We consider 7 point defects in crystals that contain yttrium. Their distance to the site's neighbours, change in volume per atom, gap between filled and empty levels and maximum atomic spin moment, given in the table, are results of PBEsol calculations carried out in VASP 6.6.1.

| crystal | crystal structure | defect | mean distance to neighbours (Å) | change in volume (%) | gap between filled and empty levels (eV) | max. spin moment of an atom (μB) |
|---|---|---|---|---|---|---|
| YGa3N4 | P3m1 | 6.25% Ge | 2.487 | 3.33 | 0.00 | 0.304 |
| YTiAl2O6 | R3 | 12.5% Pb | 2.411 | 4.72 | 0.00 | 0.861 |
| YScO3 | R32 | F-doped, cell of 30 atoms | 2.369 | 1.05 | 0.00 | 0.151 |
| Y2Sc2AlN5 | R3m | 6.67% C | 2.312 | 0.85 | 0.00 | 0.245 |
| YSc3Al2N6 | Cm | 5.56% C | 2.286 | 1.18 | 0.08 | 0.300 |
| YAlO3 | R-3c | 25% Cd | 2.199 | 11.96 | 0.00 | 0.109 |
| YVO4 | I4_1/amd | Sn-doped, cell of 36 atoms | 1.931 | 2.49 | 0.00 | 0.109 |

A general tendency may be observed here: the larger the maximum atomic spin moment, the larger, as a rule, the distance to the site's neighbours. One exception is YSc3Al2N6 with 5.56% C. Its maximum atomic spin moment of 0.300 μB exceeds the 0.151 μB of F-doped YScO3, while its distance to the site's neighbours, at 2.286 Å, is smaller than that of F-doped YScO3, at 2.369 Å.